For this exercise I calculated the electronic permittivity and band gap of 17 crystals that contain oxygen with r2SCAN+D3(BJ), running the unnamed code, and collected the results in the table below. For the structures themselves I relied on a prior relaxation with r2SCAN. Only the mean atomic mass is not a calculated result here. The formula determines it.

| crystal | electronic relative permittivity | mean atomic mass (u) | band gap (eV) |
|---|---|---|---|
| Al3GaO6 (R-3) | 3.155 | 25 | 5.73 |
| TiO2 (Pnma) | 5.729 | 27 | 2.95 |
| CsPH2O4 (P2_1/m) | 2.337 | 29 | 5.98 |
| Cs2AsPH4O8 (Pm) | 2.412 | 31 | 5.11 |
| SiGe2SnO8 (C2) | 2.759 | 35 | 3.66 |
| Sc2NbSbO8 (Cm) | 3.993 | 36 | 3.79 |
| Ge2N2O (Cmc2_1) | 3.834 | 38 | 3.39 |
| LuYAl2O6 (Imm2) | 3.915 | 41 | 5.13 |
| TaNbGa2O8 (Cm) | 4.084 | 45 | 4.16 |
| TaNbGa2O8 (P2) | 4.829 | 45 | 3.75 |
| NbIn2SbO8 (Cm) | 3.995 | 48 | 2.57 |
| TaGaO4 (C2/m) | 3.948 | 52 | 4.71 |
| La4C4SO3 (Cm) | 4.589 | 57 | 2.86 |
| La2C2SO (Cm) | 4.824 | 58 | 2.47 |
| SrHfO3 (R-3) | 3.629 | 63 | 5.21 |
| LuTa2InO8 (P2) | 4.413 | 65 | 4.20 |
| HfCdO3 (R-3) | 4.290 | 68 | 3.58 |

As a rule, where the band gap is larger, the electronic permittivity is lower. There are exceptions, such as TaNbGa2O8 (P2) and NbIn2SbO8: TaNbGa2O8 (P2) has the larger band gap (3.75 eV against 2.57 eV), yet its electronic permittivity is higher (4.829 against 3.995).